Calculations with PBEsol in GPAW yield the maximum atomic spin moment, density of states near the Fermi level and degree of spin polarisation near the Fermi level of 9 crystals of space group Fm-3m that contain oxygen, which the table collects. The structures entering these calculations are those obtained earlier by relaxation with PBE.

```
crystal    max. spin moment of an atom (μB)  DOS within 0.2 eV of the Fermi level (states/eV per atom)  degree of spin polarisation (%)
Ba2FeMoO6                             3.663                                                      0.206                           100.00
CoGe2TeO6                             2.496                                                      0.629                            96.24
Cd2CoTeO6                             2.591                                                      0.601                            90.54
Sr2RuSnO6                             1.383                                                      0.435                            90.16
Ba2TaRuO6                             0.604                                                      0.402                            61.57
Ba2LaIrO6                             1.122                                                      0.403                            69.35
TaRuPb2O6                             0.449                                                      0.424                            32.91
Sr2ZnReO6                             0.654                                                      0.432                            79.15
ZrFePb2O6                             1.637                                                      0.368                            99.98
```

In this table, the degree of spin polarisation near the Fermi level and the density of states near the Fermi level are not related in any clear way.